## Calculated maximum gap near the Fermi level and maximum atomic spin moment of point defects in crystals that contain nitrogen

For each of 12 point defects in crystals that contain nitrogen, we calculated the maximum gap near the Fermi level and maximum atomic spin moment with PBE, using GPAW, and the results are collected in the table below. The structures themselves come from an earlier relaxation with PBEsol, not from the method used for the properties.

<table>
<tr><th>crystal</th><th>crystal structure</th><th>defect</th><th>max. gap near the Fermi level (eV)</th><th>max. spin moment of an atom (μB)</th></tr>
<tr><td>Al5GaN6</td><td>P31m</td><td>16.7% C</td><td>3.4</td><td>0.18</td></tr>
<tr><td>Si3N4</td><td>P6_3/m</td><td>3.12% C</td><td>2.9</td><td>0.23</td></tr>
<tr><td>ScAl7N8</td><td>Cm</td><td>7.14% Hg</td><td>2.5</td><td>0.10</td></tr>
<tr><td>Al3GaB2N6</td><td>Cm</td><td>Pb-doped, cell of 36 atoms</td><td>1.9</td><td>0.14</td></tr>
<tr><td>SiGe5N8</td><td>Pm</td><td>Ge vacancy (site 4 of 5), cell of 27 atoms</td><td>1.8</td><td>0.38</td></tr>
<tr><td>AlBN2</td><td>P3m1</td><td>Fe-doped, −1.6% biaxial strain in the (0001) plane, cell of 36 atoms</td><td>1.6</td><td>3.35</td></tr>
<tr><td>YAl3N4</td><td>Cm</td><td>6.25% C</td><td>1.6</td><td>0.21</td></tr>
<tr><td>GaAlN2</td><td>R3m</td><td>Pb-doped, cell of 28 atoms</td><td>1.6</td><td>0.12</td></tr>
<tr><td>Si3Ge3N8</td><td>P-6</td><td>S-doped, cell of 28 atoms</td><td>1.5</td><td>0.19</td></tr>
<tr><td>YAl5N6</td><td>P3m1</td><td>Pb-doped, cell of 36 atoms</td><td>0.8</td><td>0.10</td></tr>
<tr><td>GaN</td><td>wurtzite</td><td>Mn-doped, cell of 36 atoms</td><td>0.8</td><td>3.42</td></tr>
<tr><td>GaInN2</td><td>Pmc2_1</td><td>In vacancy, cell of 31 atoms</td><td>0.3</td><td>0.23</td></tr>
</table>

The maximum gap near the Fermi level and the maximum atomic spin moment seem to vary independently in this set of crystals, with no clear pattern linking them.